Density and mean nearest-neighbour distance in a set of crystals that contain oxygen

For 10 crystals that contain oxygen, the table lists the density and mean nearest-neighbour distance as computed with PET-OMAD-S. I ran all calculations in UPET 0.3.1.

```
crystal             density (g/cm³)  mean nearest-neighbour distance (Å)
ZrHfPb2O6 (P4/mmm)              9.2                               2.2285
Hf2TiO6 (Immm)                  9.1                               2.1120
TiSnPb2O6 (P4mm)                8.6                               2.0487
ZrHf2TiO8 (Immm)                7.2                               2.0104
Ba2LaTaO6 (R-3)                 7.1                               2.1705
W2TeO9 (P-3m1)                  6.3                               1.8988
NbO2 (I4_1/amd)                 5.9                               2.0088
HfTi3O8 (Cmmm)                  5.8                               1.9573
Al2GaInO6 (R3)                  5.7                               1.9224
Ca2Ni2O5 (P4/mmm)               4.7                               1.9931
```

I find the largest mean nearest-neighbour distance for ZrHfPb2O6 and the smallest for W2TeO9, at 2.2285 Å and 1.8988 Å respectively. In general, the density is higher where the mean nearest-neighbour distance is larger, although the trend is not strict. An exception is found for Ca2Ni2O5 and W2TeO9: the mean nearest-neighbour distance of Ca2Ni2O5 is larger (1.9931 Å against 1.8988 Å), yet its density is lower (4.7 g/cm³ against 6.3 g/cm³).